**Computed minimum direct gap, effective electron mass and mean nearest-neighbour distance for a set of sheets that contain gallium**

The following table gives the minimum direct gap, effective electron mass and mean nearest-neighbour distance of 10 sheets that contain gallium, as calculated in the unnamed code with PBE+D3(BJ).

```
crystal              form  minimum direct gap (eV)  electron mass (mₑ)  mean nearest-neighbour distance (Å)
GaS              4 layers                     1.85                0.50                                 2.34
GaTeCl           2 layers                     2.27                0.32                                 2.35
GaInTe2          3 layers                     0.69                0.28                                 2.70
Ga2SeS           2 layers                     1.78                0.19                                 2.39
Ga2TeSe      single layer                     1.25                0.16                                 2.51
GaSe         single layer                     2.15                0.16                                 2.46
GaInTeSe         3 layers                     0.73                0.15                                 2.64
GaInSe3      single layer                     0.49                0.15                                 2.50
Ga3In3TeSe5      2 layers                     1.18                0.15                                 2.54
Ga3TlGe4Te4  single layer                     0.42                0.05                                 2.55
```

The largest effective electron mass in the table belongs to GaS (0.50 mₑ), and the smallest belongs to Ga3TlGe4Te4 (0.05 mₑ). In most cases, a larger minimum direct gap goes together with a larger effective electron mass. One exception: Ga2TeSe has a larger minimum direct gap than GaInTe2 (1.25 eV against 0.69 eV), while the effective electron mass of Ga2TeSe is smaller (0.16 mₑ against 0.28 mₑ). Splitting the table by whether the crystals contain selenium gives 6 crystals with a mean effective electron mass of 0.16 mₑ, and a mean of 0.29 mₑ for the rest.